## Minimum direct gap and ionisation energy for a set of films with (11-20) faces

The values of minimum direct gap and ionisation energy below were calculated, not measured. They cover 9 films with (11-20) faces and were obtained with PBEsol in CP2K 2026.2. Structure relaxation was done separately, with LDA.

```
crystal,crystal structure,film,minimum direct gap (eV),ionisation energy (eV)
YScAlN3(11-20),P3m1,9.5 Å,1.3,3.16
InBP2(11-20),R3m,5.4 Å,0.5,4.31
Pb3TeSeS(11-20),P3m1,6.4 Å,0.7,4.34
Al2Ga2As3P(11-20),R3m,9.8 Å,1.2,5.09
Al3GaAsP3(11-20),R3m,9.7 Å,1.1,5.45
AlGa4P5(11-20),R3m,7.6 Å,1.5,5.49
InGaZnO4(11-20),R3m,6.6 Å,1.8,6.33
Sr2CaF6(11-20),P-3m1,7.9 Å,5.9,6.57
LiNbO3(11-20),R3c,5.1 Å,3.6,6.81
```

Of all entries, Sr2CaF6(11-20) has the largest minimum direct gap (5.9 eV). InBP2(11-20) has the smallest (0.5 eV). The ionisation energy and the minimum direct gap tend to rise together. Pb3TeSeS(11-20) and YScAlN3(11-20) go against the tendency. The ionisation energy is higher for Pb3TeSeS(11-20), at 4.34 eV against 3.16 eV. Its minimum direct gap is still smaller, at 0.7 eV against 1.3 eV. The 4 crystals that contain phosphorus have a mean minimum direct gap of 1.1 eV. The others average 2.7 eV.